For this report I calculated the density and mean nearest-neighbour distance of 8 crystals of three elements with PBEsol, using the unnamed code, and the results are collected in the table. Unlike the other columns, the mean atomic mass comes from the formula and not from the calculations.

```
crystal   structure  density (g/cm³)  mean nearest-neighbour distance (Å)  mean atomic mass (u)
LiMg14Zr       Amm2              2.1                                 3.08                    27
HfTi7Si8         Pm              5.2                                 2.48                    46
Y2Ti4O9          R3              5.3                                 2.01                    34
Sc4AlRu3      Im-3m              6.4                                 2.78                    64
GaIn2N3        P3m1              6.7                                 2.05                    57
FeSbTe       P2_1/c              8.6                                 2.50                   102
CuPb2O3        Immm              9.8                                 2.14                    88
HfTaC2       P4/nmm             13.8                                 2.22                    96
```

When I compared the mean atomic mass with the density, a higher mean atomic mass was most of the time linked to a higher density. An example that breaks the pattern is HfTi7Si8 compared with Y2Ti4O9. Its mean atomic mass (46 u) is higher than that of Y2Ti4O9 (34 u), and still its density (5.2 g/cm³) is lower than the 5.3 g/cm³ of Y2Ti4O9. I found the highest density for HfTaC2, at 13.8 g/cm³, while the lowest belongs to LiMg14Zr, at 2.1 g/cm³.